The table below lists the densities of states near the Fermi level of 8 crystals that contain niobium, calculated with PBEsol in PySCF. All calculations started from structures that had been relaxed with r2SCAN. The mean atomic mass needed no calculation beyond the formula.

| crystal | mean atomic mass (u) | DOS within 0.2 eV of the Fermi level (states/eV per atom) |
|---|---|---|
| NbN (zinc blende) | 53.46 | 0.687 |
| NbW (Cmmm) | 138.37 | 0.630 |
| TaNbRh6 (P4/mmm) | 111.41 | 0.522 |
| Ba2NbRuO6 (Fm-3m) | 56.46 | 0.482 |
| TaNbMo2P4 (Amm2) | 73.71 | 0.459 |
| TaNb3C4 (Pmmm) | 63.46 | 0.343 |
| NbSiAs (P4/nmm) | 65.30 | 0.199 |
| Nb4AsP3 (Pmm2) | 67.43 | 0.161 |

The density of states near the Fermi level was highest for NbN (0.687 states/eV per atom) and lowest for Nb4AsP3 (0.161 states/eV per atom). The density of states near the Fermi level did not follow the mean atomic mass in any clear way here.